### Crystals of space group I4/mmm: Drude plasma energy, formation energy and product of resistivity and mean free path

In this section we compare 14 crystals of space group I4/mmm. With r2SCAN in the unnamed plane-wave code, we calculate their Drude plasma energy, formation energy and product of resistivity and mean free path, which the table lists. The formula of each crystal fixes its mean atomic mass, so this column is not a result of the calculations.

```
crystal   Drude plasma energy (eV)  formation energy (eV/atom)  resistivity × mean free path (×10⁻¹⁶ Ω m²)  mean atomic mass (u)
HfCd3                        4.845                       0.150                                        12.2                128.93
LiCd2P2                      4.343                      −0.053                                        18.0                 58.74
Ta2Mo3                       7.137                      −0.197                                         7.8                129.95
TiAl2Mo                      5.005                      −0.370                                        10.9                 49.45
CaCo2Ge2                     3.806                      −0.411                                        18.2                 60.64
MgPd3                        3.798                      −0.468                                        17.4                 85.89
ZrCu2Si2                     2.946                      −0.502                                        29.2                 54.90
Ta2NbC3                      7.099                      −0.731                                         8.9                 81.81
LaRu2Ge2                     4.014                      −0.740                                        17.4                 97.26
BaNi2As2                     4.566                      −0.754                                        11.7                 80.91
HfNi2Si2                     5.502                      −0.774                                         9.7                 70.41
Ti3CN2                       6.197                      −1.679                                         8.5                 30.60
ZrTi2N3                      6.591                      −1.890                                         7.9                 38.16
Zr2TiN3                      7.016                      −1.895                                         7.9                 45.39
```

Crystals with a higher Drude plasma energy tend to have a smaller product of resistivity and mean free path. The trend breaks for Ta2NbC3 and ZrTi2N3. Although the Drude plasma energy of Ta2NbC3 is higher (7.099 eV, compared with 6.591 eV for ZrTi2N3), the product of resistivity and mean free path of Ta2NbC3 is larger (8.9 ×10⁻¹⁶ Ω m², compared with 7.9 ×10⁻¹⁶ Ω m²). Averaged over the 3 crystals that contain nitrogen, the Drude plasma energy is 6.601 eV. For the remaining crystals, the mean is 4.824 eV.